The numbers in this table are calculated, not measured: maximum shift of a host atom and outward shift of the neighbours for 17 point defects in crystals that contain tellurium, from MACE-MPA-0 runs in MACE 0.3.16.

| crystal | crystal structure | defect | max. shift of a host atom (Å) | mean outward shift of neighbours (Å) |
|---|---|---|---|---|
| CdPbTeSe | R3m | Cd vacancy, cell of 27 atoms | 0.22 | 0.108 |
| Ga4TeSeS2 | – | Te-on-Se antisite, sheet, cell of 32 atoms | 0.07 | 0.052 |
| Mg2Cd2TeSe3 | P3m1 | Se vacancy (next to 4 Mg), cell of 31 atoms | 0.65 | -0.195 |
| RuTe2 | Pa-3 | Ru-on-Te antisite, cell of 24 atoms | 0.25 | -0.086 |
| Pt3Te5Se | R3 | Pt-on-Te antisite (site 1 of 3), cell of 36 atoms | 0.41 | -0.118 |
| CaMgTe2 | P3m1 | Ca-on-Mg antisite, +1.2% biaxial strain in the (0001) plane, cell of 36 atoms | 0.23 | 0.196 |
| Mg2Cd2Te3Se | Pmmm | Se vacancy, cell of 31 atoms | 0.40 | 0.310 |
| Ga2Ag2Te3S | C2 | Ag vacancy, cell of 31 atoms | 0.22 | -0.161 |
| Pb5TeS4 | R-3m | S-on-Pb antisite (site 2 of 3), cell of 30 atoms | 0.52 | -0.023 |
| Mg3HgTe3S | P3m1 | S vacancy, cell of 31 atoms | 0.61 | -0.060 |
| ScGeBiTe4 | – | Ge-on-Te antisite (next to 3 Bi and 3 Ge), sheet, cell of 28 atoms | 0.28 | -0.212 |
| Zn2TeSe | R3m | Te-on-Se antisite, cell of 28 atoms | 0.15 | 0.128 |
| CdTe | wurtzite | Te-on-Cd antisite, cell of 36 atoms | 0.24 | 0.164 |
| Zn4Te3Se | R3m | Zn vacancy (site 4 of 4), cell of 31 atoms | 0.20 | -0.171 |
| PbBi2Te4 | – | Bi-on-Pb antisite, sheet, cell of 28 atoms | 0.06 | -0.057 |
| Mo3Te2Se3S | – | Mo vacancy (next to 2 S, 2 Se and 2 Te), sheet, cell of 26 atoms | 0.33 | -0.154 |
| PbTe | rock salt | Te-on-Pb antisite, cell of 32 atoms | 0.13 | -0.127 |

The Se vacancy in Mg2Cd2TeSe3 comes out with the largest maximum shift of a host atom, 0.65 Å. The smallest maximum shift of a host atom belongs to the Bi-on-Pb antisite in PbBi2Te4, at 0.06 Å. We see no clear connection between maximum shift of a host atom and outward shift of the neighbours for these crystals. The 4 crystals that contain magnesium have a mean maximum shift of a host atom of 0.47 Å. For the others the mean is 0.24 Å.